The following 12 single layers were calculated with PW91, using Quantum ESPRESSO. For each crystal the table shows the band gap, electron affinity and ionisation energy. We took the structures as relaxed with PBEsol and did not relax them again.

| crystal | band gap (eV) | electron affinity (eV) | ionisation energy (eV) |
|---|---|---|---|
| GaS | 2.6 | 3.77 | 6.34 |
| GaSe | 2.1 | 3.79 | 5.88 |
| GaTe | 1.5 | 3.83 | 5.35 |
| SiGe5P6 | 1.8 | 3.91 | 5.68 |
| Bi3SbTe6 | 0.9 | 4.33 | 5.22 |
| ZrIN | 0.7 | 4.39 | 5.09 |
| SiGe10P12C | 1.3 | 4.46 | 5.72 |
| ZrBrN | 1.7 | 4.61 | 6.29 |
| ZrNCl | 1.9 | 4.74 | 6.69 |
| BiSbTeSe2 | 0.9 | 4.76 | 5.64 |
| HfSeS | 0.8 | 5.00 | 5.77 |
| HfSnS4 | 0.3 | 6.26 | 6.56 |

The band gap and the electron affinity tend to move in opposite directions here: a larger band gap usually comes with a smaller electron affinity. Compare ZrNCl with Bi3SbTe6. Although ZrNCl has the larger band gap (1.9 eV versus 0.9 eV), its electron affinity of 4.74 eV is larger than the 4.33 eV of Bi3SbTe6. The same kind of deviation appears when BiSbTeSe2 is compared with ZrIN. The band gap is larger for BiSbTeSe2 than for ZrIN, at 0.9 eV and 0.7 eV respectively, whereas the electron affinity is larger for BiSbTeSe2 than for ZrIN, at 4.76 eV against 4.39 eV. The electron affinity ranges from 3.77 eV for GaS to 6.26 eV for HfSnS4. Averaged over the 3 crystals that contain gallium, the electron affinity is 3.80 eV. For the remaining crystals the mean is 4.72 eV.